## Calculated effective hole mass, band gap and effective electron mass of crystals that contain yttrium

Listed below are the calculated effective hole mass, band gap and effective electron mass of 13 crystals that contain yttrium. All values come from PBE calculations carried out in VASP. Prior to the calculations, each crystal structure had been relaxed with PBEsol.

| crystal | structure | hole mass (mₑ) | band gap (eV) | electron mass (mₑ) |
|---|---|---|---|---|
| YOF | R-3m | 2.683 | 5.06 | 1.3 |
| Y2ReO5 | P4/n | 1.773 | 0.86 | 0.9 |
| YAlO3 | Imma | 1.008 | 4.43 | 0.8 |
| LaYAl2O6 | I-42m | 1.082 | 3.70 | 0.6 |
| YAl2N3 | Cmc2_1 | 1.277 | 2.29 | 0.6 |
| YSc2In2N5 | R-3m | 0.424 | 1.33 | 0.6 |
| YSc2Ga2N5 | R-3m | 0.634 | 0.96 | 0.4 |
| Y2GaInO6 | P-6m2 | 1.178 | 2.39 | 0.4 |
| YInO3 | R3c | 2.071 | 2.75 | 0.4 |
| YSc2In2N5 | R3m | 0.423 | 0.74 | 0.4 |
| Y4Sc2GaInN8 | Cm | 0.576 | 0.79 | 0.3 |
| YSc2Al2N5 | R-3m | 0.448 | 0.42 | 0.3 |
| Y2Sc4GaInN8 | Fmm2 | 0.385 | 0.70 | 0.3 |

Among these crystals, the effective hole mass of YOF is the largest, at 2.683 mₑ. That of Y2Sc4GaInN8 is the smallest, at 0.385 mₑ. Crystals with a larger effective hole mass tend to have a larger band gap as well. One exception concerns Y2ReO5 and YAlO3. The effective hole mass is larger for Y2ReO5 (1.773 mₑ) than for YAlO3 (1.008 mₑ), while the band gap of Y2ReO5, at 0.86 eV, is smaller than that of YAlO3, at 4.43 eV. The series YSc2Al2N5 0.448 mₑ, YSc2Ga2N5 0.634 mₑ, YSc2In2N5 (R-3m) 0.424 mₑ exchanges one element for the next member of its group, but the effective hole mass does not change monotonically along it. Among the crystals listed, 6 contain scandium. Their mean effective hole mass is 0.482 mₑ, compared with 1.582 mₑ for the rest.